Below, 6 films that contain palladium are listed together with their work function and density of states near the Fermi level. All values were computed in the unnamed plane-wave code with HISS. Prior to these calculations, all structures were relaxed with PBEsol.

```
crystal             crystal structure                     film  work function (eV)  DOS within 0.2 eV of the Fermi level (states/eV per atom)
MgTi3Pd2(101)                       –  12 Å, Mg at the surface                3.28                                                       0.58
Ti2Pd(101)                          –  12 Å, Ti at the surface                3.16                                                       0.55
Ti3Pd2Bi(101)                       –  12 Å, Bi at the surface                4.60                                                       0.53
HfTi3Pd2(101)                       –  12 Å, Hf at the surface                3.25                                                       0.61
Ca5Co6Pd4Si10(100)                  –  10 Å, Pd at the surface                4.03                                                       0.34
SrPdAs(11-20)                P6_3/mmc                    6.4 Å                3.35                                                       0.48
```

Among these crystals, Ti3Pd2Bi(101) has the largest work function (4.60 eV) and Ti2Pd(101) the smallest work function (3.16 eV). A larger work function is, for most entries, accompanied by a lower density of states near the Fermi level. Compared with Ti2Pd(101), MgTi3Pd2(101) combines a larger work function (3.28 eV versus 3.16 eV) with a higher density of states near the Fermi level (0.58 states/eV per atom versus 0.55 states/eV per atom), contrary to the tendency stated above.